### Calculated values of substitution energy, change in volume per atom and distance to the site's neighbours across antimony-doped crystals

This table summarises the substitution energy, change in volume per atom and distance to the site's neighbours of 7 antimony-doped crystals. Each value comes from an rVV10 calculation run in the unnamed plane-wave code.

```json
[
  {"crystal": "WMo3Te8", "crystal structure": "P-6m2", "defect": "Sb-doped, cell of 36 atoms", "substitution energy (eV)": 1.032, "change in volume (%)": -0.68, "mean distance to neighbours (Å)": 2.78},
  {"crystal": "Mo2Te3Se", "crystal structure": "P3m1", "defect": "Sb-doped, cell of 36 atoms", "substitution energy (eV)": 1.017, "change in volume (%)": -0.61, "mean distance to neighbours (Å)": 2.80},
  {"crystal": "WMo3Te6Se2", "crystal structure": "Imm2", "defect": "Sb-doped, cell of 24 atoms", "substitution energy (eV)": 1.548, "change in volume (%)": -0.01, "mean distance to neighbours (Å)": 2.78},
  {"crystal": "TaS2", "crystal structure": "P6_3/mmc", "defect": "Sb-doped, cell of 24 atoms", "substitution energy (eV)": 2.495, "change in volume (%)": 1.15, "mean distance to neighbours (Å)": 2.94},
  {"crystal": "GaS", "crystal structure": "R-3m", "defect": "Sb-doped, cell of 52 atoms", "substitution energy (eV)": 2.387, "change in volume (%)": 1.52, "mean distance to neighbours (Å)": 2.61},
  {"crystal": "HfS3", "crystal structure": "P2_1/m", "defect": "Sb-doped, cell of 32 atoms", "substitution energy (eV)": 3.796, "change in volume (%)": 2.09, "mean distance to neighbours (Å)": 2.91},
  {"crystal": "W3MoTeSe7", "crystal structure": "Cm", "defect": "Sb-doped, cell of 24 atoms", "substitution energy (eV)": 3.615, "change in volume (%)": 4.22, "mean distance to neighbours (Å)": 2.83}
]
```

The change in volume per atom and the substitution energy broadly move together: crystals with a larger change in volume per atom mostly show a higher substitution energy. The tendency does not hold for Sb-doped Mo2Te3Se and Sb-doped WMo3Te8. The change in volume per atom is -0.61 % for Sb-doped Mo2Te3Se and -0.68 % for Sb-doped WMo3Te8, while the substitution energy is 1.017 eV and 1.032 eV respectively, so the substitution energy of Sb-doped Mo2Te3Se is lower. Of the crystals listed, Sb-doped W3MoTeSe7 has the largest change in volume per atom (4.22 %) and Sb-doped WMo3Te8 the smallest (-0.68 %). Each defect is neutral, and its energy assumes that atoms are exchanged with the pure elements.